## Calculated density and volume per atom of crystals that contain cadmium

The table below lists the density and volume per atom of 12 crystals that contain cadmium, which we calculate with PBE in VASP 6.6.1.

| crystal | structure | density (g/cm³) | volume per atom (Å³) |
|---|---|---|---|
| Cd5HgTe3S3 | P3m1 | 5.515 | 31.152 |
| CdSO4 | Cmcm | 4.163 | 13.860 |
| Mn3CdTe4 | P-3m1 | 6.610 | 24.733 |
| CdHg | R-3m | 10.450 | 24.869 |
| ZnCd5O6 | C2/m | 7.629 | 13.122 |
| Cd8Se3S5 | P3m1 | 4.900 | 27.459 |
| ZnCdTe2 | P4/mmm | 6.749 | 26.634 |
| CdAg3 | P6_3/mmc | 9.757 | 18.552 |
| ZnCd3S4 | Pmm2 | 4.500 | 24.484 |
| ZnCdSn2O4 | Imm2 | 5.337 | 18.637 |
| MgZn6CdO8 | Cm | 5.287 | 12.897 |
| Mg3CdCu2Te6 | Pm | 4.716 | 31.634 |

The density ranges from 4.163 g/cm³ for CdSO4 to 10.450 g/cm³ for CdHg. Comparing the volume per atom with the density, we see no consistent pattern in this table. For each crystal, the density in g/cm³ is 1.6605 times the mean atomic mass in u, divided by the volume per atom in Å³. For the crystals that contain sulfur, 4 in number, the mean density is 4.769 g/cm³, while the remaining crystals average 7.067 g/cm³. With 24.733 Å³ and 24.869 Å³, the volume per atom of Mn3CdTe4 and CdHg is almost equal, while the density is 6.610 g/cm³ for Mn3CdTe4 and 10.450 g/cm³ for CdHg.